Computed gap between filled and empty levels and maximum atomic spin moment across point defects in crystals that contain nitrogen

In this experiment the gap between filled and empty levels and maximum atomic spin moment of 11 point defects in crystals that contain nitrogen were computed with r2SCAN, and GPAW was used for all runs. The table collects the results. Before these calculations, the crystal structures had been relaxed with PBEsol.

```json
[
  {"crystal": "ZnGeN2", "crystal structure": "P3m1", "defect": "Zn-on-Ge antisite, cell of 36 atoms", "gap between filled and empty levels (eV)": 0.00, "max. spin moment of an atom (μB)": 0.00},
  {"crystal": "Si3N4", "crystal structure": "I-43d", "defect": "Al-doped, cell of 28 atoms", "gap between filled and empty levels (eV)": 0.00, "max. spin moment of an atom (μB)": 0.04},
  {"crystal": "Hf3N4", "crystal structure": "Fd-3m", "defect": "far pair of Al dopants, cell of 28 atoms", "gap between filled and empty levels (eV)": 0.00, "max. spin moment of an atom (μB)": 0.06},
  {"crystal": "GaAl3N4", "crystal structure": "Pm-3m", "defect": "N interstitial, cell of 33 atoms", "gap between filled and empty levels (eV)": 0.00, "max. spin moment of an atom (μB)": 0.13},
  {"crystal": "Si2N2O", "crystal structure": "Cmc2_1", "defect": "Cu interstitial, cell of 31 atoms", "gap between filled and empty levels (eV)": 0.42, "max. spin moment of an atom (μB)": 0.23},
  {"crystal": "GaN", "crystal structure": "wurtzite", "defect": "N interstitial, cell of 37 atoms", "gap between filled and empty levels (eV)": 0.38, "max. spin moment of an atom (μB)": 0.24},
  {"crystal": "Si5GeN8", "crystal structure": "I-4", "defect": "Si vacancy (site 2 of 2), cell of 27 atoms", "gap between filled and empty levels (eV)": 0.41, "max. spin moment of an atom (μB)": 0.26},
  {"crystal": "GaAlN2", "crystal structure": "Cm", "defect": "Al vacancy (site 3 of 3), cell of 23 atoms", "gap between filled and empty levels (eV)": 0.23, "max. spin moment of an atom (μB)": 0.27},
  {"crystal": "Si3Ge3N8", "crystal structure": "R-3m", "defect": "Ge vacancy (4-fold site), cell of 27 atoms", "gap between filled and empty levels (eV)": 0.00, "max. spin moment of an atom (μB)": 0.27},
  {"crystal": "Ge3N4", "crystal structure": "I-43d", "defect": "Ge vacancy, cell of 27 atoms", "gap between filled and empty levels (eV)": 0.65, "max. spin moment of an atom (μB)": 0.29},
  {"crystal": "AgBC4N4", "crystal structure": "P-43m", "defect": "Al-doped, cell of 40 atoms", "gap between filled and empty levels (eV)": 1.63, "max. spin moment of an atom (μB)": 0.31}
]
```

In most pairs of crystals, the one with the larger maximum atomic spin moment also has the larger gap between filled and empty levels. Compare the Ge vacancy in Si3Ge3N8 with the Cu interstitial in Si2N2O: although the Ge vacancy in Si3Ge3N8 has the larger maximum atomic spin moment, 0.27 μB as opposed to 0.23 μB, its gap between filled and empty levels (0.00 eV) is smaller than that of the Cu interstitial in Si2N2O (0.42 eV).